Calculated lattice parameter c, basal-plane lattice thermal conductivity at 300 K and volume per atom for crystals of space group P-31m

For 8 crystals of space group P-31m, the lattice parameter c, basal-plane lattice thermal conductivity at 300 K and volume per atom were calculated with PET-OMat-S, using UPET, and the results are collected in the following table.

```
crystal   c (Å)  basal-plane lattice thermal conductivity at 300 K (W/(m K))  volume per atom (Å³)
CdSb2O6  4.9291                                                          8.4                 13.45
CdAs2O6  4.9784                                                         11.0                 11.64
CdP2O6   5.0080                                                         18.4                 10.10
CaSb2O6  5.1061                                                         13.0                 13.89
HgAs2O6  5.1069                                                          8.2                 12.08
CaAs2O6  5.1501                                                         15.7                 11.99
SrSb2O6  5.4634                                                         10.4                 15.07
PbSb2O6  5.4833                                                          5.9                 15.28
```

CdP2O6 shows the highest basal-plane lattice thermal conductivity at 300 K in the table (18.4 W/(m K)), while the lowest belongs to PbSb2O6 (5.9 W/(m K)). As the volume per atom increases, the basal-plane lattice thermal conductivity at 300 K mostly decreases. An exception is CaSb2O6. Its volume per atom of 13.89 Å³ exceeds the 12.08 Å³ of HgAs2O6, but its basal-plane lattice thermal conductivity at 300 K, 13.0 W/(m K), is higher than that of HgAs2O6, 8.2 W/(m K). For the 4 crystals that contain antimony, the basal-plane lattice thermal conductivity at 300 K averages 9.4 W/(m K), against 13.3 W/(m K) for the other crystals. HgAs2O6 (volume per atom 12.08 Å³, basal-plane lattice thermal conductivity at 300 K 8.2 W/(m K)) and CaAs2O6 (volume per atom 11.99 Å³, basal-plane lattice thermal conductivity at 300 K 15.7 W/(m K)) agree closely in the first property and differ clearly in the second.